The following values of outward shift of the neighbours and maximum shift of a host atom were computed for 13 point defects in crystals that contain silicon. All calculations were performed with PET-OMat-S in UPET.

| crystal | crystal structure | defect | mean outward shift of neighbours (Å) | max. shift of a host atom (Å) |
|---|---|---|---|---|
| Pd2Si | I4/mmm | Si-on-Pd antisite, +1.5% biaxial strain in the (001) plane, cell of 24 atoms | 0.00 | 0.01 |
| Hf3Si3P8 | C2 | P-on-Si antisite (4-fold site), cell of 28 atoms | -0.08 | 0.13 |
| Si | diamond | Si vacancy, cell of 31 atoms | -0.26 | 0.26 |
| SiGeSn2O8 | I-4 | Ge-on-Sn antisite (4-fold site), cell of 24 atoms | -0.16 | 0.22 |
| Ru2Si | Pnma | Ru-on-Si antisite, cell of 24 atoms | 0.00 | 0.15 |
| RuSi | P2_13 | Ru-on-Si antisite, cell of 32 atoms | 0.00 | 0.27 |
| CoNi3Si8 | R-3m | Si vacancy (site 2 of 4), cell of 35 atoms | 0.02 | 0.06 |
| Ti3MoSi8 | Imm2 | Mo-on-Ti antisite (site 2 of 2), cell of 36 atoms | 0.00 | 0.19 |
| Ge2SiN4 | Pm | N vacancy (site 6 of 8), cell of 27 atoms | -0.08 | 0.08 |
| Si4GeC3 | P-43m | Si vacancy, cell of 31 atoms | -0.42 | 1.79 |
| SiGe | Cm | Si vacancy (next to 2 Ge and 2 Si), cell of 35 atoms | -0.27 | 0.38 |
| ZrTiSiGe | Pm | Si-on-Ge antisite (next to 2 Si, 5 Ti and 2 Zr), cell of 32 atoms | -0.03 | 0.06 |
| OsSi | P2_13 | Os vacancy, cell of 31 atoms | -0.19 | 0.21 |

Of the crystals listed, the Si vacancy in Si4GeC3 has the largest maximum shift of a host atom (1.79 Å), while the Si-on-Pd antisite in Pd2Si has the smallest maximum shift of a host atom (0.01 Å). If the crystals are compared pairwise, the one with the larger outward shift of the neighbours mostly has the smaller maximum shift of a host atom. The trend does not hold for the Ru-on-Si antisite in RuSi and the P-on-Si antisite in Hf3Si3P8: although the Ru-on-Si antisite in RuSi has the larger outward shift of the neighbours of the two (0.00 Å against -0.08 Å), its maximum shift of a host atom of 0.27 Å is larger than the 0.13 Å of the P-on-Si antisite in Hf3Si3P8.